This brief covers 10 crystals of space group Fm-3m that contain oxygen. The band gaps in the table come from my AM05 calculations in SIESTA 5.4.2. All calculations start from structures relaxed with r2SCAN. I took the mean atomic mass from the formula, not from the calculations. Whether each crystal here can actually be made is beyond what these calculations show. Some exist only on paper.

```
crystal	mean atomic mass (u)	band gap (eV)
Sr2TaInO6	56.7	4.16
Sr2ZrSnO6	48.1	4.08
Sr2NbInO6	47.9	3.61
BaSrHf2O6	67.8	3.56
Ba2YNbO6	55.2	2.92
Sr2VInO6	43.7	1.66
Sr2NiWO6	51.4	0.70
Sr2CuWO6	51.9	0.00
Sr2MnWO6	51.0	0.00
Sr2HfFeO6	50.6	0.00
```

There is no evident trend connecting the mean atomic mass with the band gap in these data.